For 13 films with (010) faces, we calculated the ionisation energy and band gap with HSE06@PBE, running GPAW. Here is what came out. Before these calculations, we relaxed all structures with PBEsol.

| crystal | crystal structure | film | ionisation energy (eV) | band gap (eV) |
|---|---|---|---|---|
| Ga2InP3(010) | Imm2 | 5.9 Å | 5.76 | 0.8 |
| Ge4SnTe5(010) | Cm | 8.4 Å | 4.64 | 0.8 |
| InAlN2(010) | Pmc2_1 | 11.5 Å | 6.04 | 2.1 |
| CaZrS3(010) | Pnma | 7.4 Å | 5.95 | 2.4 |
| Ga2SeS2(010) | Cc | 9.8 Å | 6.67 | 2.5 |
| ZnGeN2(010) | P2_1/c | 9.6 Å | 6.82 | 2.9 |
| AlBN2(010) | Cm | 5.3 Å | 5.91 | 3.2 |
| ZrO2(010) | P2_1/c | 10.4 Å | 4.76 | 3.5 |
| SiO2(010) | Cc | 8.7 Å | 7.92 | 3.7 |
| LiC(010) | Immm | 21.7 Å | 7.18 | 4.0 |
| Li2ZnGeO4(010) | C2/m | 7.3 Å | 7.22 | 4.0 |
| RbC2N3(010) | Pbcm | 9.8 Å | 6.96 | 5.6 |
| SrCl2(010) | Pnnm | 16.6 Å | 8.57 | 6.4 |

On the whole, the ionisation energy follows the band gap upward, although some crystals may not fit the trend. ZrO2(010) and InAlN2(010) go against this. The band gap of ZrO2(010) is larger (3.5 eV versus 2.1 eV), but its ionisation energy, 4.76 eV, is lower than the 6.04 eV of InAlN2(010). The same happens with RbC2N3(010) and SiO2(010). At 5.6 eV, RbC2N3(010) has the larger band gap (3.7 eV for SiO2(010)), and still its ionisation energy of 6.96 eV is lower than the 7.92 eV found for SiO2(010).